**Change in volume per atom and distance to the site's neighbours in a set of point defects in crystals that contain carbon**

Listed here are 18 point defects in crystals that contain carbon together with their change in volume per atom and distance to the site's neighbours. The values come from PET-OMat-S calculations run in UPET.

\begin{tabular}{lrrrr}
\hline
crystal & crystal structure & defect & change in volume (\%) & mean distance to neighbours (Å) \\
\hline
ZrV2CN2 & P3m1 & 25\% S & 9.265 & 2.61 \\
LiC & Immm & Al-doped, −1.5\% biaxial strain in the (100) plane, cell of 32 atoms & 4.092 & 1.82 \\
HfTaCN & Cm & Bi-doped, cell of 24 atoms & 3.279 & 2.44 \\
Ti2CO & R-3m & 12.5\% Hf & 3.194 & 2.21 \\
NbSiC2 & P3m1 & 25\% Ga & 2.988 & 2.04 \\
Si4SnC5 & I-4 & P-doped, cell of 40 atoms & 2.685 & 2.20 \\
HfTi3C3N & R3m & Bi-doped, cell of 32 atoms & 2.567 & 2.40 \\
Si3C & R-3m & 16.7\% P & 2.262 & 2.09 \\
CO2 & P3\_121 & B-doped, cell of 54 atoms & 1.085 & 1.47 \\
TaSi5C6 & P3m1 & B-doped, cell of 48 atoms & 1.028 & 1.94 \\
TaC & rock salt & Ag-doped, cell of 54 atoms & 0.742 & 2.34 \\
NbVCN & R3m & B-doped, cell of 28 atoms & 0.541 & 2.18 \\
HfC & I4/mmm & B-doped, −0.8\% biaxial strain in the (001) plane, cell of 32 atoms & 0.330 & 2.35 \\
Hf2Ta3C5 & R-3m & 20\% O & 0.314 & 2.37 \\
TaNbCN & P3m1 & 11.1\% H & 0.207 & 2.31 \\
Si7Ge4C & Cm & 12.5\% Ga & 0.041 & 2.39 \\
TiTaAlC & P-3m1 & Si-doped, cell of 32 atoms & -0.825 & 2.96 \\
CdCN2 & R-3m & 6.25\% Ga & -1.718 & 2.13 \\
\hline
\end{tabular}

The change in volume per atom is largest for ZrV2CN2 with 25% S and smallest for CdCN2 with 6.25% Ga, with values of 9.265 % and -1.718 %. Knowing the distance to the site's neighbours of a crystal here says little about its change in volume per atom.